Calculations with PBE in VASP provided the work function and mean nearest-neighbour distance of 10 films that contain nitrogen, which are listed in the table below.

```
crystal,crystal structure,film,work function (eV),mean nearest-neighbour distance (Å)
Nb2SiN3(10-10),P-3m1,7.4 Å,3.81,1.924
HfTiN(010),Cmmm,7.5 Å,3.57,2.128
ZrTiN(100),Pmn2_1,4.8 Å,3.37,2.029
NbMoN2(11-20),P6_3/mmc,7.2 Å,3.90,2.112
ZrTi2N3(001),Immm,13.9 Å,3.33,2.115
TaVN2(11-20),P-6m2,5.7 Å,4.21,2.008
Ta4N5(001),I4/m,4.3 Å,3.03,2.115
InN(110),rock salt,8.3 Å,4.51,2.284
TaWN2(100),Imm2,8.8 Å,4.45,2.141
Fe2NiNO(110),I4mm,4.0 Å,4.40,1.907
```

Knowing the work function of a crystal in this table gives no clear indication of its mean nearest-neighbour distance. Among these crystals, InN(110) has the largest mean nearest-neighbour distance, at 2.284 Å, and Fe2NiNO(110) the smallest, at 1.907 Å.